We calculated the density and mean nearest-neighbour distance of 12 crystals of two elements with PET-OMat-S, using UPET, and collected the results in the table. The mean atomic mass is not a calculated result. It follows directly from the formula.

```
crystal   structure  mean atomic mass (u)  density (g/cm³)  mean nearest-neighbour distance (Å)
Ce3Sn    Cu3Au type                   135             8.10                                 3.39
InBi2        P6/mmm                   178             9.15                                 3.27
MgCd      CsCl type                    68             5.23                                 3.04
AgAu      CsCl type                   152            14.09                                 2.86
Al7Pt         Fm-3m                    48             5.10                                 2.81
CuGe2        I4/mcm                    70             7.10                                 2.63
Ge3Sn          P3m1                    84             5.17                                 2.56
RhAs      NiAs type                    89             8.91                                 2.55
Ni2Pt          P2/m                   104            13.76                                 2.55
CoMo         P4/mmm                    77             9.66                                 2.53
Si7Sn            R3                    39             3.30                                 2.39
SiO2         Pna2_1                    20             2.14                                 1.62
```

Among these crystals, SiO2 has the lowest density (2.14 g/cm³) and AgAu the highest (14.09 g/cm³). There is a clear tendency in the table. Crystals whose mean atomic mass is higher usually have a density that is higher.

Not every pair follows this. For Ce3Sn and CoMo the mean atomic mass is 135 u and 77 u, and the density is 8.10 g/cm³ and 9.66 g/cm³, so Ce3Sn has the higher mean atomic mass but the lower density. Ce3Sn is less dense than CoMo even with heavier atoms, since each atom takes up more space: 27.64 Å³ for Ce3Sn and 13.31 Å³ for CoMo.